### Calculated elastic constant C33, bulk modulus, elastic constant C11 and elastic constant C44 of crystals of space group P-6

The table lists elastic constant C33, bulk modulus, elastic constant C11 and elastic constant C44 for 10 crystals of space group P-6, calculated with SevenNet-l3i5 in SevenNet 0.13.0.

\begin{tabular}{lrrrr}
\hline
crystal & C33 (GPa) & bulk modulus (GPa) & C11 (GPa) & C44 (GPa) \\
\hline
ZrTaN2 & 525.38 & 271.0 & 404 & 107.5 \\
Ta3Al3N8 & 244.49 & 129.6 & 160 & 36.8 \\
Hf3Co3Si2Ge & 251.13 & 176.9 & 237 & 78.1 \\
Mn3Ni3SbP2 & 198.21 & 150.1 & 215 & 53.2 \\
NbMoN2 & 457.11 & 320.3 & 400 & 107.3 \\
Mn3Ni3AsP2 & 220.39 & 162.8 & 238 & 64.8 \\
Al3P3N8 & 451.37 & 190.3 & 306 & 69.5 \\
ZrNbN2 & 514.60 & 257.6 & 391 & 112.0 \\
NbAlN2 & 460.55 & 219.8 & 323 & 71.2 \\
Mn3Ni3BiP2 & 151.08 & 104.9 & 125 & 32.3 \\
\hline
\end{tabular}

Values of elastic constant C44 run from 32.3 GPa (Mn3Ni3BiP2) up to 112.0 GPa (ZrNbN2). Broadly, a crystal with a higher elastic constant C44 also has a higher bulk modulus. Compared with NbMoN2, ZrNbN2 has a higher elastic constant C44 (112.0 GPa, 107.3 GPa) and still a lower bulk modulus (257.6 GPa, 320.3 GPa). Crystals that contain niobium (3 in all) average 96.8 GPa in elastic constant C44, against 63.2 GPa for the remaining ones.